Listed below are the calculated density of states near the Fermi level and Fermi velocity of 8 elemental crystals. The calculations were done with rVV10 in VASP 6.6.1.

| crystal | structure | DOS within 0.2 eV of the Fermi level (states/eV per atom) | mean Fermi velocity (×10⁵ m/s) |
|---|---|---|---|
| Mo | bcc | 0.63 | 7.65 |
| Fe | bcc | 1.00 | 3.95 |
| Ag | hcp | 0.29 | 13.19 |
| Al | hcp | 0.42 | 14.74 |
| Ag | C2/m | 0.28 | 13.86 |
| Ta | P6/mmm | 1.10 | 4.45 |
| Te | Pm-3m | 0.60 | 15.26 |
| Ti | P6/mmm | 1.04 | 2.12 |

- In most cases, a higher density of states near the Fermi level goes together with a lower Fermi velocity.
- Te is an exception to this trend: its density of states near the Fermi level is higher than that of Ag (hcp) (0.60 states/eV per atom against 0.29 states/eV per atom), yet its Fermi velocity is higher (15.26 ×10⁵ m/s against 13.19 ×10⁵ m/s).
- Of all entries, Te shows the highest Fermi velocity, at 15.26 ×10⁵ m/s, while Ti shows the lowest Fermi velocity, at 2.12 ×10⁵ m/s.